Crystals that contain cobalt: calculated formation energy, volume per atom and density

For this exercise we took 18 crystals that contain cobalt and calculated their formation energy, volume per atom and density with AM05, using VASP 6.6.1. The results are in the table. We did not calculate the mean atomic mass. It came straight from the formula of each crystal.

| crystal | structure | formation energy (eV/atom) | volume per atom (Å³) | mean atomic mass (u) | density (g/cm³) |
|---|---|---|---|---|---|
| CoPd3Te2Se2 | P3m1 | -0.26 | 18.416 | 98.9 | 8.92 |
| FeCo2Sn3 | Cmmm | -0.12 | 16.507 | 88.3 | 8.88 |
| AlCoAgPt | F-43m | -0.19 | 13.794 | 97.2 | 11.70 |
| TaNbCoRu5 | Pmm2 | -0.16 | 13.789 | 104.8 | 12.62 |
| Nb3Co3Si2Ge | P-6 | -0.64 | 13.354 | 64.9 | 8.07 |
| HfTaGaCo3 | P-6m2 | -0.41 | 13.108 | 101.0 | 12.79 |
| Ti3Co3SiGe2 | P-6 | -0.74 | 13.040 | 54.9 | 6.99 |
| TaCo2Mo | Cmmm | -0.06 | 12.993 | 98.7 | 12.61 |
| NbCo2Mo | Cmmm | -0.04 | 12.933 | 76.7 | 9.85 |
| HfTa2NbGa2Co6 | P3m1 | -0.37 | 12.926 | 93.9 | 12.06 |
| TaAlCo2 | P4/mmm | -0.41 | 12.431 | 81.4 | 10.88 |
| HfCo6Si2Ge4 | P-6m2 | -0.52 | 12.294 | 67.6 | 9.13 |
| V12FeCoNi2 | Fm-3 | -0.19 | 12.156 | 52.7 | 7.20 |
| CoSi2 | Cmce | -0.59 | 12.103 | 38.4 | 5.26 |
| TiCo6Si2Ge4 | P-6m2 | -0.50 | 12.064 | 57.6 | 7.92 |
| Al3CoNiCu | Amm2 | -0.51 | 11.922 | 43.7 | 6.08 |
| Fe2CoGe | F-43m | -0.22 | 11.100 | 60.8 | 9.10 |
| Fe3Co2Ni | P4/mmm | 0.02 | 10.934 | 57.3 | 8.71 |

Of all the crystals, CoPd3Te2Se2 had the largest volume per atom (18.416 Å³), while Fe3Co2Ni had the smallest (10.934 Å³). As a rule, a larger volume per atom went along with a higher mean atomic mass in this table. The rule was a tendency, and it had exceptions.

The trend did not hold for every pair. Nb3Co3Si2Ge had the larger volume per atom (13.354 Å³ against 12.926 Å³), yet its mean atomic mass (64.9 u) was lower than that of HfTa2NbGa2Co6 (93.9 u). Likewise, Ti3Co3SiGe2 had a larger volume per atom than HfCo6Si2Ge4 (13.040 Å³ versus 12.294 Å³). Its mean atomic mass, however, was lower: we obtained 54.9 u for Ti3Co3SiGe2 and 67.6 u for HfCo6Si2Ge4. We split the table into two groups. The 3 crystals that contain nickel had a mean volume per atom of 11.671 Å³, and the rest had a mean of 13.390 Å³. The volume per atom alone did not fix the mean atomic mass. For example, Ti3Co3SiGe2 (13.040 Å³) and HfTa2NbGa2Co6 (12.926 Å³) were very close in volume per atom, but their mean atomic mass values, 54.9 u and 93.9 u, were clearly apart.